**Table of maximum gap near the Fermi level and maximum shift of a host atom for lithium interstitials**

Below are the maximum gap near the Fermi level and maximum shift of a host atom of 15 lithium interstitials. All values were calculated with r2SCAN in the unnamed code.

```
crystal	crystal structure	defect	max. gap near the Fermi level (eV)	max. shift of a host atom (Å)
Ga3AsP2	Cm	Li interstitial, cell of 37 atoms	1.7	0.068
SnC	P6_3mc	Li interstitial, cell of 49 atoms	1.0	0.087
Hf2InPt2Sb	I-42d	Li interstitial, cell of 25 atoms	1.1	0.088
HfVO4	P2_1	Li interstitial, cell of 25 atoms	1.1	0.106
SiGeSn2O8	Cmm2	Li interstitial, cell of 25 atoms	2.5	0.137
HfO2	P2_1/c	Li interstitial, cell of 25 atoms	4.4	0.204
GaInO3	C2/m	Li interstitial, cell of 31 atoms	2.3	0.285
ZnO	P4_2/mnm	Li interstitial, +3% biaxial strain in the (001) plane, cell of 33 atoms	1.0	0.288
ScGaCu2O4	P-3m1	Li interstitial, cell of 33 atoms	1.2	0.346
LiAsSe2	C2/m	Li interstitial, cell of 33 atoms	0.4	0.352
In2O3	Pbcn	Li interstitial, cell of 41 atoms	1.5	0.410
LaGaSe2O	Pca2_1	Li interstitial, cell of 41 atoms	1.3	0.411
Si2GeO6	C2	Li interstitial, cell of 37 atoms	3.8	0.595
Tl3AsSe2S	Cm	Li interstitial, cell of 29 atoms	0.9	1.080
Na7Al3O8	P-1	Li interstitial, cell of 37 atoms	3.6	1.438
```

The maximum gap near the Fermi level and the maximum shift of a host atom did not appear to be related in any clear way here. The maximum shift of a host atom ranged from 0.068 Å for the Li interstitial in Ga3AsP2 to 1.438 Å for the Li interstitial in Na7Al3O8.